Calculations with PBE in Quantum ESPRESSO 7.5 were carried out for 13 crystals of space group P-4m2. The table gives the resulting formation energy and minimum optical phonon frequency.

| crystal | formation energy (eV/atom) | min. optical phonon at Γ (cm⁻¹) |
|---|---|---|
| AlBN2 | -0.95 | 424.9 |
| InAlN2 | -0.58 | 199.9 |
| NbSiC2 | 0.21 | 195.5 |
| Be2TeS | -0.62 | 158.6 |
| GaInN2 | -0.13 | 144.0 |
| In2PN | 0.07 | 84.9 |
| CuInS2 | -0.49 | 63.9 |
| GaAlSb2 | -0.17 | 59.2 |
| Al2BiAs | -0.15 | 54.2 |
| Cd2TeS | -0.51 | 43.1 |
| In2SbAs | -0.16 | 42.0 |
| MgCu2Se2 | -0.46 | 41.9 |
| ZrHf3Se8 | -1.05 | -48.8 |

The minimum optical phonon frequency and the formation energy do not appear to be related in any clear way here. The highest formation energy in the table belongs to NbSiC2, at 0.21 eV/atom. The lowest belongs to ZrHf3Se8, at -1.05 eV/atom. Any negative frequency in the phonon table corresponds to an imaginary frequency and signals that the structure, as currently arranged, is not stable.